# Point defects in crystals that contain silicon: change in volume per atom and distance to the site's neighbours

Listed below are 16 point defects in crystals that contain silicon with their change in volume per atom and distance to the site's neighbours, each worked out in MACE with MACE-MPA-0.

| crystal | crystal structure | defect | change in volume (%) | mean distance to neighbours (Å) |
|---|---|---|---|---|
| Ti2CuAuSi4 | P-4m2 | Hf-doped, cell of 32 atoms | 1.288 | 2.8453 |
| CoSi | CsCl type | 6.25% In | 5.097 | 2.6100 |
| SiC | wurtzite | 5.56% Sb, −0.75% biaxial strain in the (0001) plane | 1.425 | 2.0640 |
| V3Si | P4_2/mmc | 4.17% Ta, +1.5% biaxial strain in the (001) plane | 1.314 | 2.7820 |
| Ti7TaSi8 | Pmmm | Nb-doped, cell of 32 atoms | 0.920 | 2.7916 |
| SiGe4Sn3 | P3m1 | Mn-doped, cell of 32 atoms | 0.154 | 2.5195 |
| HfSiO4 | Cmmm | Ga-doped, cell of 24 atoms | 3.699 | 2.0388 |
| CrWSi2Ge2 | Amm2 | As-doped, cell of 36 atoms | 0.921 | 2.6992 |
| Si5Ge | P3m1 | As-doped, cell of 36 atoms | -0.277 | 2.4461 |
| Pd2Si | P-62m | Al-doped, cell of 27 atoms | 0.631 | 2.5450 |
| WMoSi4 | Cmme | 12.5% Ge | 1.503 | 2.6502 |
| SiGe6Sn5 | P3m1 | 5.56% As | 0.221 | 2.5893 |
| Si11Ge | P3m1 | Bi-doped, cell of 48 atoms | 1.121 | 2.6253 |
| ZrSiO4 | I4_1/a | 25% In | 2.100 | 2.3180 |
| Si2GeN4 | Imma | S-doped, cell of 28 atoms | 5.161 | 2.1796 |
| Si3N4 | P6_3/m | 16.7% B | -4.791 | 1.6207 |

Of all the crystals in the table, Hf-doped Ti2CuAuSi4 has the largest distance to the site's neighbours at 2.8453 Å, while Si3N4 with 16.7% B has the smallest distance to the site's neighbours at 1.6207 Å. Knowing the distance to the site's neighbours of a crystal here tells you little about its change in volume per atom. CoSi with 6.25% In and SiGe6Sn5 with 5.56% As are almost twins in distance to the site's neighbours (2.6100 Å and 2.5893 Å) but not in change in volume per atom, where they reach 5.097 % and 0.221 %.